# Density and volume per atom across crystals of space group R-3m

The rows hold 9 crystals of space group R-3m. Their density and volume per atom are calculated values, obtained with r2SCAN in the unnamed code. Mean atomic mass comes from the formula alone, not from the calculations.

| crystal | density (g/cm³) | volume per atom (Å³) | mean atomic mass (u) |
|---|---|---|---|
| TlSbO2 | 8.58 | 17.3 | 89.5 |
| Ge2TeS | 5.49 | 23.1 | 76.2 |
| Hg8H | 12.22 | 24.2 | 178.4 |
| LuAlN2 | 8.84 | 10.8 | 57.5 |
| Au | 18.49 | 17.7 | 197.0 |
| Na2IBr | 3.51 | 29.9 | 63.2 |
| Bi | 9.52 | 36.4 | 209.0 |
| Mg2SO | 3.02 | 13.3 | 24.2 |
| CrAuI2 | 7.61 | 27.4 | 125.7 |

Au has the highest density in the table, 18.49 g/cm³. Mg2SO has the lowest density, 3.02 g/cm³. Where the mean atomic mass is higher, the density is mostly higher too. Ge2TeS and LuAlN2 go against this. Ge2TeS has the higher mean atomic mass (76.2 u against 57.5 u) but the lower density (5.49 g/cm³ against 8.84 g/cm³). Volume per atom decides this case. It is 23.1 Å³ for Ge2TeS and 10.8 Å³ for LuAlN2. Density is mean atomic mass over that volume, so Ge2TeS is less dense despite its heavier atoms.